**Calculation of band gap, ionisation energy and electron affinity for films with (010) faces that contain oxygen**

For 6 films with (010) faces that contain oxygen, the band gap, ionisation energy and electron affinity were calculated with PBE+D3(BJ) using GPAW, and the values are given below. The crystal structures had been relaxed with PBE before these calculations were made.

| crystal | crystal structure | film | band gap (eV) | ionisation energy (eV) | electron affinity (eV) |
|---|---|---|---|---|---|
| GeSnO4(010) | P2_12_12 | 10.2 Å | 1.2 | 7.2 | 6.05 |
| SnSiO4(010) | Cmmm | 6.5 Å | 1.5 | 7.4 | 5.86 |
| Ge2N2O(010) | Cmc2_1 | 8.8 Å | 1.7 | 6.4 | 4.71 |
| SiGeN2O(010) | Cc | 5.7 Å | 2.1 | 6.2 | 4.08 |
| ZnBe3O4(010) | Amm2 | 17.0 Å | 2.5 | 6.5 | 4.05 |
| Al2O3(010) | Pnnm | 14.6 Å | 3.2 | 7.4 | 4.17 |

- Of all entries, Al2O3(010) has the largest band gap, at 3.2 eV, while GeSnO4(010) has the smallest, at 1.2 eV.
- Where the band gap is larger, the electron affinity is mostly smaller.
- An exception is found in Al2O3(010) and SiGeN2O(010): the band gap of Al2O3(010) is larger (3.2 eV against 2.1 eV), yet its electron affinity is larger (4.17 eV against 4.08 eV).
- For the 3 entries that contain germanium, the mean band gap comes to 1.7 eV. The other entries give a mean of 2.4 eV.